Below are the maximum atomic spin moment and density of states near the Fermi level for 13 cobalt-doped crystals that contain iron. All values come from r2SCAN calculations that I ran in the unnamed code.

| crystal | crystal structure | defect | max. spin moment of an atom (μB) | DOS within 0.4 eV of the Fermi level (states/eV per atom) |
|---|---|---|---|---|
| FeSi | CsCl type | Co-doped, cell of 32 atoms | 0.9 | 0.228 |
| MnAl2FeRh4 | P4/mmm | Co-doped, cell of 32 atoms | 3.9 | 0.233 |
| Fe2O3 | R-3c | Co-doped, cell of 40 atoms | 3.9 | 0.246 |
| FeGe2 | I4/mcm | Co-doped, cell of 24 atoms | 2.0 | 0.429 |
| MnFeNi6 | Fm-3m | Co-doped, cell of 32 atoms | 3.5 | 0.529 |
| Fe5SiB2 | I4/mcm | Co-doped, cell of 32 atoms | 2.6 | 0.544 |
| Fe6Si | R-3m | Co-doped, cell of 28 atoms | 2.7 | 0.577 |
| FeNi | P4/mmm | Co-doped, cell of 32 atoms | 3.0 | 0.594 |
| FePt3 | P4/mmm | Co-doped, cell of 32 atoms | 3.6 | 0.663 |
| Fe3Ge | Fm-3m | Co-doped, cell of 32 atoms | 2.8 | 0.728 |
| GaFe3 | Fm-3m | Co-doped, cell of 32 atoms | 2.7 | 0.743 |
| AlFe3 | Fm-3m | Co-doped, cell of 32 atoms | 2.7 | 0.753 |
| Fe | hcp | Co-doped, cell of 36 atoms | 2.9 | 0.961 |

Within this table, the maximum atomic spin moment does not follow the density of states near the Fermi level in either direction.